We computed elastic constant C11, Young's modulus, lattice parameter c and density with MEAM in LAMMPS for 7 crystals with the hcp structure, and the table gives the results.

| crystal | C11 (GPa) | Young's modulus (GPa) | c (Å) | density (g/cm³) |
|---|---|---|---|---|
| Y | 78 | 59 | 5.7618 | 4.5 |
| Mg | 63 | 48 | 5.1971 | 1.7 |
| Li | 21 | 14 | 5.0824 | 0.5 |
| Al | 129 | 85 | 4.7951 | 2.7 |
| Pt | 404 | 207 | 4.5634 | 21.5 |
| Pd | 283 | 145 | 4.5300 | 12.0 |
| Co | 323 | 221 | 4.0757 | 8.9 |

There is a clear tendency in the table for a higher Young's modulus to come with a higher elastic constant C11. Look at Co and Pt to see that the rule is not strict: Co has a higher Young's modulus (221 GPa against 207 GPa), but a lower elastic constant C11 (323 GPa against 404 GPa).